Elastic constant C33 and bulk modulus for crystals of two elements

Here are elastic constant C33 and bulk modulus for 7 crystals of two elements. The calculations used PET-MAD-S 1.6 and were carried out in UPET 0.3.1.

```
crystal            C33 (GPa)  bulk modulus (GPa)
ZrZn3 (Fm-3m)          125.9                  90
Al2In (CdI2 type)       95.2                  66
NbC (NiAs type)        661.7                 304
MoN (NiAs type)        520.2                 302
Pt4Ru (I4/mmm)         313.3                 232
NbRu2 (I4/mmm)         339.9                 234
GaP (wurtzite)         179.2                  80
```

The bulk modulus ranges from 66 GPa for Al2In to 304 GPa for NbC. A higher elastic constant C33 tends to go with a higher bulk modulus. Compare GaP with ZrZn3. The elastic constant C33 of GaP, 179.2 GPa, is higher than the 125.9 GPa of ZrZn3. The bulk modulus of GaP, 80 GPa, is lower than the 90 GPa of ZrZn3. This goes against the tendency.